## Overview of the calculated formation energy, band gap and volume per atom of crystals that contain strontium

Listed below are the formation energy, band gap and volume per atom of 10 crystals that contain strontium, as calculated with r2SCAN+rVV10 using the unnamed code. The mean atomic mass is not a calculated quantity. It follows directly from the chemical formula.

| crystal | formation energy (eV/atom) | mean atomic mass (u) | band gap (eV) | volume per atom (Å³) |
|---|---|---|---|---|
| Sr3SiO (Pnma) | -1.5311 | 61 | 0.5 | 25.34 |
| SrSi2 (P4_332) | -0.4494 | 48 | 0.0 | 23.10 |
| SrNiS3 (P6_3/mmc) | -1.1064 | 48 | 0.0 | 19.91 |
| SrBi2O6 (P-31m) | -1.5479 | 67 | 1.8 | 15.78 |
| Sr3CaNb2O9 (P-3m1) | -3.2438 | 42 | 3.4 | 13.99 |
| Sr3ZnFe2O6 (P4/mmm) | -2.2501 | 45 | 0.0 | 13.52 |
| Sr3Fe2CoO6 (P4/mmm) | -2.2006 | 44 | 0.0 | 13.29 |
| Sr3Nb2ZnO9 (P-3m1) | -3.0627 | 44 | 3.2 | 12.82 |
| NaSrLaTi4PbO12 (P-42m) | -3.2140 | 42 | 2.0 | 11.73 |
| SrTiAl2O6 (P4/mmm) | -2.9533 | 29 | 0.6 | 9.74 |

The band gaps and formation energies in the table are broadly anticorrelated: crystals with a larger band gap mostly show a lower formation energy. An exception to this trend is Sr3SiO: its band gap is larger than that of Sr3ZnFe2O6 (0.5 eV vs 0.0 eV), yet its formation energy is higher (-1.5311 eV/atom vs -2.2501 eV/atom).